Listed below are 10 crystals of space group R-3 with their elastic constant C11, transverse speed of sound and net spin moment per atom, all calculated with r2SCAN using the unnamed code.

```
crystal    C11 (GPa)  transverse speed of sound (km/s)  net moment per atom (μB)
CoPtF6            69                             2.123                      0.38
HfNiO3           310                             2.998                      0.40
MnCoF6            69                             2.967                      0.75
TiNiO3           353                             4.221                      0.40
TiMnF6            39                             2.610                      0.62
CoPtCl6           66                             2.344                      0.38
La2MnZnO6        271                             3.088                      0.30
MnNiF6            81                             3.137                      0.62
CoPtH6            99                             2.151                      0.12
CoPtBr6           55                             1.846                      0.38
```

The values of transverse speed of sound span from 4.221 km/s for TiNiO3 down to 1.846 km/s for CoPtBr6. As a tendency, the elastic constant C11 increases with the transverse speed of sound.

Compared with CoPtF6, TiMnF6 goes against the tendency. Its transverse speed of sound is higher (2.610 km/s against 2.123 km/s), but its elastic constant C11 is lower (39 GPa against 69 GPa). Averaged over the 4 crystals that contain platinum, the transverse speed of sound is 2.116 km/s. The remaining crystals average 3.170 km/s.